We now look at 17 films that contain phosphorus. Their surface energy and mean nearest-neighbour distance, as given below, come from PET-OMAD-S calculations carried out in UPET 0.3.1.

```
crystal           crystal structure    film  surface energy (J/m²)  mean nearest-neighbour distance (Å)
In2SbP(11-20)                   R3m   8.8 Å                   0.44                                 2.61
Nb2As3P(010)                     Cm  10.0 Å                   1.70                                 2.54
TaAsP(100)                     C2/m  12.1 Å                   1.64                                 2.54
BaCuP(11-20)               P6_3/mmc   8.5 Å                   0.72                                 2.54
NbP(11-20)                  WC type   9.9 Å                   2.42                                 2.49
Nb2AsP(100)                    Imm2   5.0 Å                   2.57                                 2.48
AlIn3As2P2(010)                  Cm   8.3 Å                   0.64                                 2.47
LaRu2P2(100)                 I4/mmm   8.1 Å                   1.65                                 2.45
Al6Sb3AsP2(010)                  Cm  12.4 Å                   0.62                                 2.44
GaIn2P3(100)                   Imm2   6.0 Å                   0.76                                 2.41
AlGaSbP(11-20)                 P3m1   4.1 Å                   0.49                                 2.38
AlGa2P3(100)                   Imm2   7.7 Å                   0.92                                 2.33
AlGa2AsP2(11-20)               P3m1   3.9 Å                   0.69                                 2.32
HgP4(010)                    P2_1/c  10.4 Å                   0.61                                 2.26
CoWP(001)                      Pnma  13.5 Å                   2.61                                 2.24
Al2PN(11-20)                   P3m1   7.0 Å                   0.50                                 1.97
BP(110)                 zinc blende   6.4 Å                   2.23                                 1.90
```

For this set of crystals, the mean nearest-neighbour distance and the surface energy vary without any clear link between them.